### Table of maximum gap near the Fermi level and maximum atomic spin moment for point defects in crystals that contain oxygen

The table below holds the maximum gap near the Fermi level and maximum atomic spin moment of 9 point defects in crystals that contain oxygen. All values were calculated with PBEsol in the unnamed plane-wave code.

| crystal | crystal structure | defect | max. gap near the Fermi level (eV) | max. spin moment of an atom (μB) |
|---|---|---|---|---|
| SiO2 | C2 | 12.5% Sb | 3.39 | 0.204 |
| BeO | P4_2/mnm | As-doped, cell of 32 atoms | 3.17 | 0.249 |
| Sc2GaInO6 | R3 | Sc vacancy (site 2 of 2), cell of 39 atoms | 2.83 | 0.441 |
| Si2N2O | Cmc2_1 | far pair of Nb dopants, cell of 40 atoms | 2.47 | 0.452 |
| LiNbO3 | R3c | 7.14% Te | 2.10 | 0.142 |
| ZnSiO3 | Imm2 | 5.56% N | 1.81 | 0.452 |
| ZrO2 | P2_1/c | Mn-doped, cell of 24 atoms | 1.76 | 2.504 |
| GeO2 | P3_121 | Fe-doped, cell of 27 atoms | 0.76 | 2.856 |
| Ta2O5 | C2/c | Mn-doped, cell of 28 atoms | 0.70 | 1.537 |

A larger maximum gap near the Fermi level mostly goes with a smaller maximum atomic spin moment. An exception is As-doped BeO: its maximum gap near the Fermi level is larger than that of LiNbO3 with 7.14% Te (3.17 eV against 2.10 eV), yet its maximum atomic spin moment is larger (0.249 μB against 0.142 μB).